**Comparing volume per atom, minimum optical phonon frequency and isotopically pure lattice thermal conductivity at 300 K among crystals of space group I-4**

The table summarizes r2SCAN results from VASP for the volume per atom, minimum optical phonon frequency and isotopically pure lattice thermal conductivity at 300 K of 6 crystals of space group I-4. Only the mean atomic mass is not computed here. It is fixed by the formula of each crystal.

| crystal | volume per atom (Å³) | min. optical phonon at Γ (cm⁻¹) | mean atomic mass (u) | lattice thermal conductivity at 300 K, single isotopes (W/(m K)) |
|---|---|---|---|---|
| InAsS4 | 26.3 | 76.53 | 53 | 3 |
| GaAsS4 | 24.1 | 92.05 | 45 | 5 |
| AlAsS4 | 24.1 | 99.72 | 38 | 6 |
| Si9Sn | 21.3 | 131.29 | 37 | 41 |
| Si9Ge | 20.3 | 158.89 | 33 | 61 |
| Si9C | 17.6 | 200.98 | 26 | 91 |

Here the order by isotopically pure lattice thermal conductivity at 300 K runs exactly opposite to the order by mean atomic mass. For the series AlAsS4 6 W/(m K), GaAsS4 5 W/(m K), InAsS4 3 W/(m K), where only one element changes down a group, the isotopically pure lattice thermal conductivity at 300 K goes down at every step. Among these crystals, Si9C has the highest isotopically pure lattice thermal conductivity at 300 K at 91 W/(m K), while InAsS4 has the lowest at 3 W/(m K). Of the crystals in the table, 3 contain sulfur. Their mean isotopically pure lattice thermal conductivity at 300 K is 5 W/(m K), against 64 W/(m K) for the others.